## Table of mean nearest-neighbour distance and work function for films with (111) faces

Each row of the table is one of 11 films with (111) faces. The columns hold mean nearest-neighbour distance and work function. These were obtained from calculations with PBEsol in VASP.

| crystal | crystal structure | film | mean nearest-neighbour distance (Å) | work function (eV) |
|---|---|---|---|---|
| LuIn3(111) | Cu3Au type | 7.8 Å | 3.14 | 4.041 |
| Ag6AuSn(111) | – | 9 Å, Sn at the surface | 2.86 | 4.394 |
| Au3Pd(111) | – | 9 Å, Au at the surface | 2.82 | 5.376 |
| Pd(111) | fcc | 17.9 Å | 2.74 | 5.396 |
| Cu(111) | fcc | 6.2 Å | 2.50 | 4.854 |
| Ti2Ni3Pt3(111) | – | 9 Å, Ni at the surface | 2.48 | 4.736 |
| NiCu3(111) | – | 8 Å, Cu at the surface | 2.47 | 4.972 |
| TiNi3(111) | Cu3Au type | 8.2 Å | 2.45 | 5.014 |
| Fe2Co3(111) | – | 10 Å, Fe at the surface | 2.44 | 5.230 |
| TaCo3(111) | Cu3Au type | 4.1 Å | 2.42 | 4.852 |
| Ni2Si(111) | antifluorite | 15.2 Å | 2.25 | 4.581 |

The mean nearest-neighbour distance is largest for LuIn3(111) (3.14 Å) and smallest for Ni2Si(111) (2.25 Å). No clear tendency links the work function to the mean nearest-neighbour distance in these data.